Computed effective hole mass, effective electron mass and band gap for a set of crystals of space group P3m1

For 10 crystals of space group P3m1, the effective hole mass, effective electron mass and band gap were calculated with WC, using PySCF 2.15.1. The table collects the results. The structures used here come from an earlier relaxation with PBEsol. The column of mean atomic masses is derived from the formulas rather than computed. With WC, calculated band gaps tend to fall below the measured values.

```
crystal   hole mass (mₑ)  mean atomic mass (u)  electron mass (mₑ)  band gap (eV)
InAlSb2            0.087                 96.33               0.039            0.5
Al3Sb2As           0.185                 66.56               0.100            0.4
Zn2TeSe            0.191                 84.33               0.081            0.4
Cd2SeS             0.230                 83.96               0.074            0.5
Zn2SeS             0.332                 60.45               0.124            1.3
InBN2              0.381                 38.41               0.179            0.8
Si4SnC5            0.603                 29.11               0.382            0.8
AlBN2              0.821                 16.45               0.492            4.1
AlInB2N4           0.847                 27.43               0.491            0.9
LuScO3             0.848                 53.58               0.961            3.5
```

- Of all entries, LuScO3 shows the largest effective hole mass and InAlSb2 the smallest effective hole mass.
- The effective electron mass and the effective hole mass tend to rise together: a larger effective electron mass usually comes with a larger effective hole mass.
- Compare Al3Sb2As with Cd2SeS: a larger effective electron mass for Al3Sb2As (0.100 mₑ against 0.074 mₑ) comes with a smaller effective hole mass (0.185 mₑ against 0.230 mₑ).
- For the effective hole mass, the mean is 0.683 mₑ over the 3 crystals that contain boron and 0.354 mₑ over all others.